## Point defects in crystals that contain magnesium: calculated outward shift of the neighbours and gap between filled and empty levels

What follows is a table of 10 point defects in crystals that contain magnesium with their outward shift of the neighbours and gap between filled and empty levels. None of the values is measured. All were calculated at the PBE level using VASP 6.6.1.

```json
[
  {"crystal": "Mg2ZnTe2S", "crystal structure": "P3m1", "defect": "Te vacancy (next to 4 Mg), cell of 23 atoms", "mean outward shift of neighbours (Å)": -0.346, "gap between filled and empty levels (eV)": 0.38},
  {"crystal": "Mg4CdSe5", "crystal structure": "R3m", "defect": "Se vacancy (site 1 of 5), cell of 29 atoms", "mean outward shift of neighbours (Å)": -0.284, "gap between filled and empty levels (eV)": 1.54},
  {"crystal": "KMgBi", "crystal structure": "P4/nmm", "defect": "Bi vacancy, cell of 23 atoms", "mean outward shift of neighbours (Å)": -0.085, "gap between filled and empty levels (eV)": 0.00},
  {"crystal": "MgZnTe2", "crystal structure": "P3m1", "defect": "Zn vacancy (site 2 of 2), cell of 31 atoms", "mean outward shift of neighbours (Å)": -0.065, "gap between filled and empty levels (eV)": 0.00},
  {"crystal": "Mg3ZnO4", "crystal structure": "P4/mmm", "defect": "O vacancy (site 3 of 3), +1.6% biaxial strain in the (001) plane, cell of 31 atoms", "mean outward shift of neighbours (Å)": -0.026, "gap between filled and empty levels (eV)": 1.95},
  {"crystal": "MgZnO2", "crystal structure": "P3m1", "defect": "Mg-on-Zn antisite (site 2 of 2), cell of 32 atoms", "mean outward shift of neighbours (Å)": -0.018, "gap between filled and empty levels (eV)": 1.76},
  {"crystal": "MgAl4CdO8", "crystal structure": "F-43m", "defect": "O vacancy (next to 3 Al and 1 Mg), cell of 27 atoms", "mean outward shift of neighbours (Å)": -0.014, "gap between filled and empty levels (eV)": 1.77},
  {"crystal": "KMgAs", "crystal structure": "P4/nmm", "defect": "K vacancy, cell of 23 atoms", "mean outward shift of neighbours (Å)": -0.013, "gap between filled and empty levels (eV)": 0.00},
  {"crystal": "MgSn2Se2S", "crystal structure": "P-3m1", "defect": "Sn-on-S antisite, cell of 24 atoms", "mean outward shift of neighbours (Å)": 0.033, "gap between filled and empty levels (eV)": 0.00},
  {"crystal": "MgMo2P2O10", "crystal structure": "P1", "defect": "Mo vacancy (site 2 of 2), cell of 29 atoms", "mean outward shift of neighbours (Å)": 0.166, "gap between filled and empty levels (eV)": 0.02}
]
```

The largest outward shift of the neighbours in the table belongs to the Mo vacancy in MgMo2P2O10, at 0.166 Å, and the smallest to the Te vacancy in Mg2ZnTe2S, at −0.346 Å. If we set the outward shift of the neighbours against the gap between filled and empty levels, no clear pattern emerges for these crystals. The 4 crystals that contain oxygen have a mean outward shift of the neighbours of 0.027 Å, the others one of −0.127 Å.